### Minimum direct gap and surface energy in films that contain sulfur, computed values

This table holds the minimum direct gap and surface energy of 10 films that contain sulfur. The numbers come from PBEsol calculations run in VASP.

```
crystal            crystal structure    film  minimum direct gap (eV)  surface energy (J/m²)
Mg3HgSe2S2(11-20)               P3m1   8.3 Å                    2.003                  0.426
Cd2PbS3(100)                    Imm2   8.4 Å                    1.849                  0.299
ZnCd4Se2S3(100)                 Imm2   4.1 Å                    2.151                  0.316
ZnPbS2(010)                       Cm   3.7 Å                    2.525                  0.108
Ag3PS4(100)                   Pmn2_1  15.1 Å                    1.573                  0.313
VGaS4(110)                      Cmcm  11.3 Å                    0.731                  0.814
MgZn3HgS5(11-20)                 R3m   3.9 Å                    2.418                  0.344
Al2In2S5O(100)                    C2  18.1 Å                    0.894                  0.540
LiGaS2(10-10)                  P-3m1   9.2 Å                    1.611                  0.501
Zn2SeS(010)                   Pmc2_1  13.4 Å                    1.698                  0.396
```

Compare the surface energy and minimum direct gap columns. Mostly, where the surface energy is higher, the minimum direct gap is smaller. Compare Mg3HgSe2S2(11-20) (surface energy 0.426 J/m², minimum direct gap 2.003 eV) with Ag3PS4(100) (surface energy 0.313 J/m², minimum direct gap 1.573 eV). Mg3HgSe2S2(11-20) has the higher surface energy, yet the larger minimum direct gap. Compare MgZn3HgS5(11-20) with Cd2PbS3(100) as well. The surface energy is 0.344 J/m² for MgZn3HgS5(11-20) and 0.299 J/m² for Cd2PbS3(100). So MgZn3HgS5(11-20) has the higher surface energy. But the minimum direct gap of MgZn3HgS5(11-20) (2.418 eV) is larger than that of Cd2PbS3(100) (1.849 eV). This is a further exception. The mean surface energy is 0.291 J/m² for the 4 crystals that contain zinc. It is 0.482 J/m² for the remaining crystals. The surface energy spans from 0.108 J/m² for ZnPbS2(010) to 0.814 J/m² for VGaS4(110).